For 7 crystals of four elements, the formation energies given in the table were obtained from r2SCAN calculations performed with GPAW 26.7.0. The mean atomic mass requires no calculation, as it is fixed by the chemical formula.

| crystal | structure | formation energy (eV/atom) | mean atomic mass (u) |
|---|---|---|---|
| Hf2TiNbO8 | Cm | -3.36 | 52 |
| ZrAl2PbO6 | R32 | -2.77 | 45 |
| TaNb4VN6 | Amm2 | -1.28 | 57 |
| SrCaSn2Se6 | Fm-3m | -0.75 | 84 |
| Ga2CuAgSe4 | Aem2 | -0.51 | 78 |
| AlGa2In2Sb5 | C222_1 | -0.24 | 100 |
| Al2Ga3InSb6 | Cm | 0.05 | 92 |

- The highest formation energy in the table is found for Al2Ga3InSb6, at 0.05 eV/atom, and the lowest for Hf2TiNbO8, at -3.36 eV/atom.
- In general, a higher mean atomic mass goes along with a higher formation energy in this set.
- For Hf2TiNbO8 and ZrAl2PbO6 the tendency does not hold. With 52 u, the mean atomic mass of Hf2TiNbO8 is higher than the 45 u of ZrAl2PbO6, yet its formation energy, -3.36 eV/atom, is lower than -2.77 eV/atom.
- Averaged over the 3 crystals that contain gallium, the formation energy is -0.23 eV/atom, compared with -2.04 eV/atom for the others.